The maximum atomic spin moments of crystals of four elements

Using r2SCAN+D3(BJ)-ATM in the unnamed code, we calculated the maximum atomic spin moments of 11 crystals of four elements, and the results are collected in the table below. The crystal structures had already been relaxed with PBE+D3(BJ) before these calculations were made. The mean atomic mass in the table is not a calculated result, but follows directly from each formula.

```
crystal    structure  max. spin moment of an atom (μB)  mean atomic mass (u)
VPt3Se7S        P3m1                             1.610                101.75
VPtSe3S         P3m1                             1.460                 85.83
V2Sn2SeS7       P3m1                             1.262                 53.56
NbVW2S8         Pmm2                             1.037                 64.00
V2W2Se7S        P3m1                             0.990                 87.87
NbVSe2S2        P3m1                             0.947                 60.99
ReWSeS3         P3m1                             0.497                 90.87
ReMoSeS3        P3m1                             0.478                 76.22
ScCuAsCl         R3m                             0.237                 54.72
ScCuPCl          R3m                             0.190                 43.73
TiPt3Se7S       P3m1                             0.155                101.50
```

No crystal in the table has a maximum atomic spin moment above that of VPt3Se7S, which comes to 1.610 μB, and none falls below that of TiPt3Se7S, at 0.155 μB. Knowing the mean atomic mass of a crystal in this table tells one little about its maximum atomic spin moment. With a mean atomic mass of 101.75 u, VPt3Se7S nearly matches TiPt3Se7S at 101.50 u, yet the two part company on maximum atomic spin moment, with 1.610 μB and 0.155 μB.